A look at volume per atom, net spin moment per atom and formation energy in crystals that contain vanadium

For 11 crystals that contain vanadium, the volume per atom, net spin moment per atom and formation energy listed here come from calculations with PBE, carried out in VASP. One column stands apart: the mean atomic mass is read off the formula, not obtained from the calculations.

```json
[
  {"crystal": "NbVO4 (Pmmm)", "volume per atom (Å³)": 11.2, "net moment per atom (μB)": 0.281, "mean atomic mass (u)": 34.6, "formation energy (eV/atom)": -2.466},
  {"crystal": "VO2 (I4/m)", "volume per atom (Å³)": 12.2, "net moment per atom (μB)": 0.333, "mean atomic mass (u)": 27.6, "formation energy (eV/atom)": -2.333},
  {"crystal": "Ta2VCrNi2 (Amm2)", "volume per atom (Å³)": 13.7, "net moment per atom (μB)": 0.000, "mean atomic mass (u)": 97.0, "formation energy (eV/atom)": -0.209},
  {"crystal": "Sc5V2C7 (Cmmm)", "volume per atom (Å³)": 12.3, "net moment per atom (μB)": 0.011, "mean atomic mass (u)": 29.3, "formation energy (eV/atom)": -0.465},
  {"crystal": "V10ZnSn7 (P-31m)", "volume per atom (Å³)": 16.9, "net moment per atom (μB)": 0.270, "mean atomic mass (u)": 78.1, "formation energy (eV/atom)": 0.082},
  {"crystal": "V2Co9Ni3As7 (P-6)", "volume per atom (Å³)": 12.7, "net moment per atom (μB)": 0.451, "mean atomic mass (u)": 63.5, "formation energy (eV/atom)": -0.207},
  {"crystal": "V3Ga (P6_3/mmc)", "volume per atom (Å³)": 13.9, "net moment per atom (μB)": 0.298, "mean atomic mass (u)": 55.6, "formation energy (eV/atom)": -0.094},
  {"crystal": "V2MnGeP (P6_3/mmc)", "volume per atom (Å³)": 13.6, "net moment per atom (μB)": 0.000, "mean atomic mass (u)": 52.1, "formation energy (eV/atom)": -0.334},
  {"crystal": "Sc2V3Si3 (Amm2)", "volume per atom (Å³)": 15.3, "net moment per atom (μB)": 0.028, "mean atomic mass (u)": 40.9, "formation energy (eV/atom)": -0.614},
  {"crystal": "V2Ga2FeNi3 (Pn-3m)", "volume per atom (Å³)": 12.2, "net moment per atom (μB)": 0.000, "mean atomic mass (u)": 59.2, "formation energy (eV/atom)": -0.270},
  {"crystal": "VMnGa5 (Cmmm)", "volume per atom (Å³)": 15.3, "net moment per atom (μB)": 0.376, "mean atomic mass (u)": 64.9, "formation energy (eV/atom)": -0.166}
]
```

A near tie in formation energy (-0.209 eV/atom for Ta2VCrNi2, -0.207 eV/atom for V2Co9Ni3As7) does not carry over to the net spin moment per atom, which is 0.000 μB for Ta2VCrNi2 and 0.451 μB for V2Co9Ni3As7. Knowing the formation energy of a crystal here says little about its net spin moment per atom, as the two do not follow each other in any clear way.